# Volume per atom and density for a set of crystals that contain sulfur

Listed are 15 crystals that contain sulfur together with their volume per atom and density. The values were calculated in MACE with MACE-MPA-0. Unlike the other columns, the mean atomic mass is obtained from the formula alone and not from the calculations.

```
crystal     structure  volume per atom (Å³)  density (g/cm³)  mean atomic mass (u)
MgSO               R3                13.943            2.873                 24.12
GaBSO2           Ima2                14.104            3.405                 28.92
NaS2            I-42d                23.848            2.022                 29.04
Al2In2S5O          C2                18.471            4.135                 45.99
Li2TaNbS6      Pmc2_1                20.602            3.869                 48.01
Zn2GaAgS4         I-4                21.233            4.268                 54.57
Na2Bi2SO3        Imm2                20.124            5.611                 68.00
La2TiPtS6       Fm-3m                21.507            5.506                 71.31
Zn2TeS           P3m1                24.796            4.862                 72.60
Ba2Hf2S3O3       Fmmm                19.798            6.507                 77.58
Cd4PbS5          C2/m                21.987            6.171                 81.71
IrS2           rutile                17.698            8.017                 85.45
Mg2Pb4SeS5       P3m1                32.099            4.814                 93.06
Pd4Te5S3           R3                22.236            7.218                 96.66
Pt2SeS         P4/mmm                17.905           11.621                125.30
```

The highest density in the table belongs to Pt2SeS (11.621 g/cm³), the lowest to NaS2 (2.022 g/cm³). For most pairs of crystals in the table, the one with the higher mean atomic mass also has the higher density.

One departure from this pattern concerns Mg2Pb4SeS5 and Na2Bi2SO3. The mean atomic mass of Mg2Pb4SeS5 is higher (93.06 u against 68.00 u), while its density is lower (4.814 g/cm³ against 5.611 g/cm³). The density of Mg2Pb4SeS5 is below that of Na2Bi2SO3 even though its atoms are heavier. This follows from the volume per atom, which is 32.099 Å³ for Mg2Pb4SeS5 and 20.124 Å³ for Na2Bi2SO3.